Calculations with PBEsol in VASP 6.6.1 supply the maximum shift of a host atom, outward shift of the neighbours and density of states near the Fermi level of the 9 point defects in crystals that contain copper shown below.

```json
[
  {"crystal": "Cu6SeS5", "crystal structure": "P3m1", "defect": "S vacancy (site 2 of 5), cell of 35 atoms", "max. shift of a host atom (Å)": 1.766, "mean outward shift of neighbours (Å)": -0.561, "DOS within 0.4 eV of the Fermi level (states/eV per atom)": 0.375},
  {"crystal": "CuTe", "crystal structure": "–", "defect": "Te vacancy, sheet, cell of 31 atoms", "max. shift of a host atom (Å)": 0.926, "mean outward shift of neighbours (Å)": 0.107, "DOS within 0.4 eV of the Fermi level (states/eV per atom)": 0.388},
  {"crystal": "ZnCuO2", "crystal structure": "P3m1", "defect": "O vacancy (next to 1 Cu and 3 Zn), cell of 35 atoms", "max. shift of a host atom (Å)": 0.326, "mean outward shift of neighbours (Å)": 0.295, "DOS within 0.4 eV of the Fermi level (states/eV per atom)": 0.528},
  {"crystal": "CuAsS", "crystal structure": "Pnma", "defect": "Cu-on-S antisite, cell of 24 atoms", "max. shift of a host atom (Å)": 0.317, "mean outward shift of neighbours (Å)": 0.140, "DOS within 0.4 eV of the Fermi level (states/eV per atom)": 0.174},
  {"crystal": "LaCuSb2", "crystal structure": "P4/nmm", "defect": "Cu-on-Sb antisite (4-fold site), cell of 32 atoms", "max. shift of a host atom (Å)": 0.228, "mean outward shift of neighbours (Å)": -0.221, "DOS within 0.4 eV of the Fermi level (states/eV per atom)": 0.328},
  {"crystal": "Al2Cu", "crystal structure": "CdI2 type", "defect": "Al-on-Cu antisite, cell of 27 atoms", "max. shift of a host atom (Å)": 0.110, "mean outward shift of neighbours (Å)": 0.013, "DOS within 0.4 eV of the Fermi level (states/eV per atom)": 0.266},
  {"crystal": "Al7Cu", "crystal structure": "C2/m", "defect": "Cu-on-Al antisite (site 2 of 4), cell of 32 atoms", "max. shift of a host atom (Å)": 0.106, "mean outward shift of neighbours (Å)": -0.040, "DOS within 0.4 eV of the Fermi level (states/eV per atom)": 0.378},
  {"crystal": "LaCu2", "crystal structure": "P6/mmm", "defect": "La vacancy, cell of 35 atoms", "max. shift of a host atom (Å)": 0.061, "mean outward shift of neighbours (Å)": -0.029, "DOS within 0.4 eV of the Fermi level (states/eV per atom)": 0.645},
  {"crystal": "CuIr", "crystal structure": "WC type", "defect": "Cu vacancy, cell of 35 atoms", "max. shift of a host atom (Å)": 0.036, "mean outward shift of neighbours (Å)": -0.026, "DOS within 0.4 eV of the Fermi level (states/eV per atom)": 1.111}
]
```

Comparison of the outward shift of the neighbours with the maximum shift of a host atom reveals no consistent tendency in either direction. The outward shift of the neighbours ranges from -0.561 Å for the S vacancy in Cu6SeS5 to 0.295 Å for the O vacancy in ZnCuO2.